The following table gives maximum shift of a host atom, defect formation energy and outward shift of the neighbours for 16 point defects in crystals that contain silver. Each value is a calculated one. The method is PET-MAD-S 1.6, and the program is UPET.

| crystal | crystal structure | defect | max. shift of a host atom (Å) | defect formation energy (eV) | mean outward shift of neighbours (Å) |
|---|---|---|---|---|---|
| Ag2AuIr | Pmm2 | Ir vacancy, cell of 31 atoms | 0.147 | 0.06 | 0.0 |
| CaAg2P2 | I4/mmm | P vacancy, cell of 24 atoms | 0.221 | 0.57 | −0.2 |
| NaAg2 | cubic Laves | Na vacancy, cell of 23 atoms | 0.186 | 1.16 | 0.0 |
| LiMg3Ag4 | Im-3m | Ag vacancy, cell of 31 atoms | 0.078 | 0.66 | −0.1 |
| CaAg4Bi2 | R-3m | Ca-on-Bi antisite, cell of 28 atoms | 0.547 | 0.61 | 0.1 |
| Al5Cu4Ag | C2/m | Cu vacancy (11-fold site), cell of 29 atoms | 0.260 | 1.06 | 0.0 |
| AlNiCuAg | F-43m | Ag-on-Cu antisite, cell of 32 atoms | 0.080 | 0.52 | 0.1 |
| ZrAg | R-3m | Zr vacancy, cell of 31 atoms | 0.750 | 0.93 | −0.1 |
| SrAg2 | Imma | Sr vacancy, cell of 23 atoms | 0.125 | 2.41 | 0.0 |
| NaAgSe | P4/nmm | Ag vacancy, cell of 23 atoms | 0.334 | 0.77 | 0.0 |
| MgAg2 | C2/m | Mg vacancy, cell of 35 atoms | 0.098 | 0.87 | 0.0 |
| MgAgSb | I-4m2 | Ag-on-Mg antisite, +1.2% biaxial strain in the (001) plane, cell of 24 atoms | 0.031 | 1.07 | 0.0 |
| SrAgBiSe3 | P2_1/m | Bi vacancy, cell of 23 atoms | 0.360 | 3.36 | 0.1 |
| AlGaAg2Se4 | I-4 | Ag-on-Al antisite, cell of 32 atoms | 0.183 | 3.24 | 0.2 |
| In2Ag3Au3 | Pmm2 | Ag-on-Au antisite (next to 6 Ag and 6 Au), cell of 32 atoms | 0.016 | −0.02 | 0.0 |
| Li2InAg | F-43m | Ag vacancy, cell of 31 atoms | 0.061 | 0.95 | 0.0 |

The Zr vacancy in ZrAg has the largest maximum shift of a host atom in the table, 0.750 Å. The Ag-on-Au antisite in In2Ag3Au3 has the smallest, 0.016 Å. The maximum shift of a host atom and the defect formation energy appear unrelated in this table. The defects are neutral. Their energies are for atoms exchanged with the pure elements.